### Band gap, volume per atom and density computed for crystals of space group I-42d

What follows is a table of band gap, volume per atom and density for 10 crystals of space group I-42d, computed with PBEsol in CP2K. Only the mean atomic mass is not a calculated value here. It is taken from the formula of each crystal.

```
crystal,band gap (eV),volume per atom (Å³),mean atomic mass (u),density (g/cm³)
InCuTe2,0.0,30.376,108.39,5.925
GaAgTe2,0.1,30.607,108.20,5.870
ZnSnSb2,0.0,32.258,106.90,5.503
ZnGeAs2,0.0,23.043,71.96,5.186
ZnSiSb2,0.4,27.936,84.25,5.008
MgCdTe2,1.1,34.563,97.98,4.707
LiGaTe2,1.6,29.864,82.97,4.613
CdGeP2,0.7,22.659,61.75,4.525
ZnSnP2,0.7,22.865,61.51,4.467
TiS2,1.4,24.074,37.33,2.575
```

There is a tendency for a higher density to go with a smaller band gap. It is a tendency, not a strict rule. An example that does not fit is GaAgTe2, whose density of 5.870 g/cm³ is higher than the 5.186 g/cm³ of ZnGeAs2, while its band gap, at 0.1 eV, is larger than the 0.0 eV of ZnGeAs2.

The 4 crystals that contain zinc have a mean band gap of 0.3 eV, the others one of 0.8 eV. Although LiGaTe2 and CdGeP2 hardly differ in density (4.613 g/cm³, 4.525 g/cm³), they differ clearly in band gap (1.6 eV, 0.7 eV). Band gaps calculated with PBEsol are usually smaller than measured ones.